For 6 nitrogen-doped crystals, the substitution energy, distance to the site's neighbours and change in volume per atom listed here come from calculations with SevenNet-l3i5, carried out in SevenNet 0.13.0.

```
crystal   crystal structure                                                            defect  substitution energy (eV)  mean distance to neighbours (Å)  change in volume (%)
C                   diamond                                         N-doped, cell of 54 atoms                       0.7                           1.5849                 -0.15
ThO2                 I4/mmm  N-doped, −2% biaxial strain in the (001) plane, cell of 24 atoms                       5.4                           2.4001                  0.40
ZnGaTlO4                R3m                                         N-doped, cell of 28 atoms                       3.7                           2.0045                  0.25
Hf2HC                  R-3m                                         N-doped, cell of 28 atoms                      -1.6                           2.2635                  0.05
MgO               rock salt                                         N-doped, cell of 32 atoms                       5.5                           2.1316                  0.89
GeO2               P4_2/mnm                                         N-doped, cell of 24 atoms                       4.7                           1.8944                  0.42
```

The substitution energy spans a range from -1.6 eV for N-doped Hf2HC up to 5.5 eV for N-doped MgO. As a rule, crystals with a larger change in volume per atom here also have a higher substitution energy, though the pattern is not without exceptions. Not every crystal follows suit. Although N-doped Hf2HC exceeds N-doped C in change in volume per atom, with 0.05 % against -0.15 %, its substitution energy of -1.6 eV is lower than that of N-doped C, which is 0.7 eV.

These are neutral defects, and their energies are measured against the pure elements with which atoms are exchanged.